### The mean nearest-neighbour distance and density of crystals that contain silicon

The mean nearest-neighbour distance and density of 8 crystals that contain silicon are shown below. They were computed with VASP 6.6.1 at the RPBE level. The mean atomic mass is not a calculated result. It follows from the chemical formula.

```
crystal               mean nearest-neighbour distance (Å)  density (g/cm³)  mean atomic mass (u)
HfSi (Cmmm)                                         2.732             9.50                103.29
WMoSi (half-Heusler)                                2.603             9.42                102.62
W2MoSi6 (C222)                                      2.580             8.51                 70.24
NiSi (CsCl type)                                    2.473             6.19                 43.39
Si3Sn (R3m)                                         2.446             3.43                 50.74
FeSi (P2_13)                                        2.288             6.24                 41.97
MgSiN2 (P3m1)                                       1.803             2.95                 20.10
SiGeN2O (Cm)                                        1.736             3.57                 28.95
```

Most crystals with a larger mean nearest-neighbour distance also show a higher mean atomic mass. Compare NiSi and Si3Sn. The mean nearest-neighbour distance is 2.473 Å for NiSi and 2.446 Å for Si3Sn. The mean atomic mass is 43.39 u for NiSi and 50.74 u for Si3Sn. So NiSi has the larger mean nearest-neighbour distance but the lower mean atomic mass. HfSi has the largest mean nearest-neighbour distance in the table (2.732 Å). The smallest belongs to SiGeN2O (1.736 Å).